### Computed values for crystals that contain zinc: band gap, effective electron mass and volume per atom

The table lists the band gap, effective electron mass and volume per atom of 17 crystals that contain zinc, calculated with PBEsol in the unnamed code.

```
crystal	band gap (eV)	electron mass (mₑ)	volume per atom (Å³)
ZnAl3GaCdO8 (R3m)	2.84	0.296	10.230
ZnSiP2 (P-4m2)	0.69	0.362	18.668
ZnSiN2 (Pna2_1)	3.39	0.333	10.254
Mg2Zn3SeS4 (R3m)	1.66	0.176	21.151
KLuZnH6 (P3m1)	0.87	0.388	9.890
MgZnSi2O6 (I222)	3.95	0.487	14.065
ZnSiO3 (Ibam)	3.46	0.463	14.002
ZnCdGe2O6 (R3)	1.95	0.209	10.633
MgZn4S5 (Imm2)	2.26	0.185	19.846
Sc2Zn2GaInO8 (Cm)	1.76	0.257	12.049
Mg3ZnSi4N8 (P1)	3.69	0.354	10.554
ZnCdTe2 (P3m1)	0.73	0.071	30.981
ZnRh2O4 (spinel)	0.86	0.486	10.930
ZnTe (R3m)	1.25	0.086	27.901
Mg2ZnCdO4 (Pm)	1.18	0.242	12.829
ZnCd4Te4Se (I-4m2)	0.59	0.056	31.619
ZnCO3 (R-3c)	3.66	0.672	9.313
```

The volume per atom mostly runs against the effective electron mass: crystals with a larger effective electron mass generally show a smaller volume per atom. The trend does not hold for MgZnSi2O6 and ZnAl3GaCdO8. Although MgZnSi2O6 has the larger effective electron mass, 0.487 mₑ compared with 0.296 mₑ, its volume per atom of 14.065 Å³ is larger than that of ZnAl3GaCdO8, 10.230 Å³. ZnSiP2 and ZnCdGe2O6 also go against the tendency. The effective electron mass of ZnSiP2 is larger, 0.362 mₑ compared with 0.209 mₑ, but its volume per atom is larger, with 18.668 Å³ against 10.633 Å³ for ZnCdGe2O6. If we take only the 3 crystals that contain tellurium, the mean volume per atom is 30.167 Å³. The crystals outside this group give a mean of 13.172 Å³. The largest volume per atom belongs to ZnCd4Te4Se, at 31.619 Å³. The smallest volume per atom belongs to ZnCO3, at 9.313 Å³. The band gaps here come from PBEsol, which usually gives values below the measured ones. The calculations say nothing about whether all of these crystals can be made. Some of them have so far only been described on paper.